What follows is a table of 17 point defects in crystals that contain sulfur. For each, the defect formation energy and maximum gap near the Fermi level come from calculations with PBEsol, carried out in VASP 6.6.1.

```
crystal,crystal structure,defect,defect formation energy (eV),max. gap near the Fermi level (eV)
KCu3S2,C2/m,"S-on-Cu antisite (10-fold site), cell of 36 atoms",1.170,0.82
PdPtS4,–,"Pd vacancy, sheet, cell of 35 atoms",2.825,0.45
Zn3Cd3SeS5,P3m1,"S vacancy (site 3 of 5), cell of 35 atoms",3.130,1.19
Zn3CdS4,P3m1,"Zn vacancy (site 2 of 3), cell of 31 atoms",3.977,1.56
Zn2TeS,P3m1,"S vacancy, cell of 35 atoms",3.369,0.42
Cs4Au6S5,P31m,"Cs interstitial, cell of 31 atoms",0.818,2.21
Mg2Zn2SeS3,P3m1,"Se-on-S antisite (next to 3 Mg and 1 Zn), cell of 32 atoms",0.509,1.91
ZnS,wurtzite,"O interstitial, cell of 37 atoms",0.155,2.12
KYSO,Pmm2,"K vacancy, cell of 31 atoms",2.283,1.27
Zr2HfS6,P-3m1,"S vacancy (next to 3 S and 4 Zr), cell of 35 atoms",-0.078,0.25
PdS2,–,"S-on-Pd antisite, sheet, cell of 24 atoms",0.835,1.03
Mg4TeSeS2,Cmmm,"S vacancy, cell of 31 atoms",4.087,0.58
GaCuSeS,I2_12_12_1,"Se interstitial, cell of 33 atoms",2.211,0.51
Be4CdSe2S3,R3m,"O interstitial, cell of 41 atoms",-0.389,1.76
MnCdS2,R3m,"Cd vacancy, cell of 27 atoms",2.002,0.26
PtS2,–,"Pt vacancy, sheet, cell of 35 atoms",2.914,0.59
CdZnS2,P3m1,"Cd vacancy (site 2 of 3), cell of 35 atoms",3.514,1.27
```

No crystal here exceeds the Cs interstitial in Cs4Au6S5 in maximum gap near the Fermi level, which reaches 2.21 eV, and none falls below the S vacancy in Zr2HfS6, at 0.25 eV. There is no evident pattern connecting the defect formation energy with the maximum gap near the Fermi level among these crystals.

The defects considered here are neutral, and their energies refer to atoms exchanged with the pure elements.